I calculated the ionisation energy, band gap and electron affinity for 10 films that contain arsenic with r2SCAN, using VASP, and put the results in the table below. Before these calculations, the structures had been relaxed with PBEsol, which is another method.

```
crystal            crystal structure                     film  ionisation energy (eV)  band gap (eV)  electron affinity (eV)
AlB2Sb2As(11-20)                P3m1                    3.8 Å                     5.3           1.28                     4.0
AlAs(110)                zinc blende                   14.1 Å                     5.6           1.14                     4.5
InAs(11-20)                 wurtzite                   12.9 Å                     5.2           1.08                     4.1
AlIn2Sb2As(010)                 Imm2                    6.6 Å                     4.9           0.43                     4.5
Be5Sn5Sb6As4(110)                  –  11 Å, As at the surface                     4.8           0.17                     4.7
GaInSbAs(11-20)                 P3m1                    6.4 Å                     5.1           0.55                     4.5
Al3AsP2(100)                       –   8 Å, As at the surface                     5.9           1.62                     4.3
CaAlAs(11-20)                   P3m1                    4.0 Å                     3.8           0.77                     3.1
Ga2AsP(010)                       Cm                    5.9 Å                     5.7           1.18                     4.5
BaRu2As2(101)                 I4/mmm                    3.9 Å                     4.3           0.16                     4.2
```

At the top end for band gap is Al3AsP2(100) with 1.62 eV. At the bottom is BaRu2As2(101) with 0.16 eV. Going up in ionisation energy, the band gap mostly goes up as well: a higher ionisation energy tends to come with a larger band gap. It doesn't hold for AlIn2Sb2As(010) and CaAlAs(11-20). With 4.9 eV against 3.8 eV, AlIn2Sb2As(010) has the higher ionisation energy of the two, yet its band gap (0.43 eV) is smaller than that of CaAlAs(11-20) (0.77 eV).